### Films that contain tin: work function and density of states near the Fermi level

Table 1 lists the work function and density of states near the Fermi level of 13 films that contain tin, calculated at the r2SCAN level with GPAW. All calculations were performed on structures relaxed beforehand with PBE.

```
crystal         crystal structure                     film  work function (eV)  DOS within 0.2 eV of the Fermi level (states/eV per atom)
Sn2Pb3(0001)                    –  15 Å, Sn at the surface                 4.1                                                      0.628
Ga2SnPb(100)                    –  11 Å, Pb at the surface                 4.0                                                      0.532
AuSn(10-10)             NiAs type                   11.5 Å                 4.4                                                      0.502
AlGaSn(001)                     –   9 Å, Sn at the surface                 4.1                                                      0.489
GaSn(100)                       –  11 Å, Sn at the surface                 4.2                                                      0.471
Ge3Sn4(001)                  C2/m                   18.5 Å                 4.3                                                      0.455
YAuSn(10-10)                    –   8 Å, Sn at the surface                 4.6                                                      0.437
Y2AlGe2Sn(100)                  –   10 Å, Y at the surface                 3.1                                                      0.415
CuSnAs2(110)                I-42d                    8.2 Å                 4.9                                                      0.408
ZnPtSn2(10-10)              P-3m1                   15.2 Å                 4.4                                                      0.390
CuAg2Sn(010)               P2_1/m                    7.0 Å                 4.5                                                      0.354
Li5Sn2(0001)                 R-3m                   19.8 Å                 3.6                                                      0.336
Ge2Sn(10-11)                P-3m1          7.0 Å, H-capped                 4.3                                                      0.037
```

Of all entries, Sn2Pb3(0001) has the highest density of states near the Fermi level (0.628 states/eV per atom) and Ge2Sn(10-11) the lowest (0.037 states/eV per atom). No clear relation between density of states near the Fermi level and work function is apparent in this table.

Similar densities of states near the Fermi level do not guarantee similar work functions: Y2AlGe2Sn(100) and CuSnAs2(110) have densities of states near the Fermi level of 0.415 states/eV per atom and 0.408 states/eV per atom but work functions of 3.1 eV and 4.9 eV. Of the crystals in the table, 3 contain germanium. Their mean density of states near the Fermi level is 0.302 states/eV per atom, whereas that of the others is 0.455 states/eV per atom.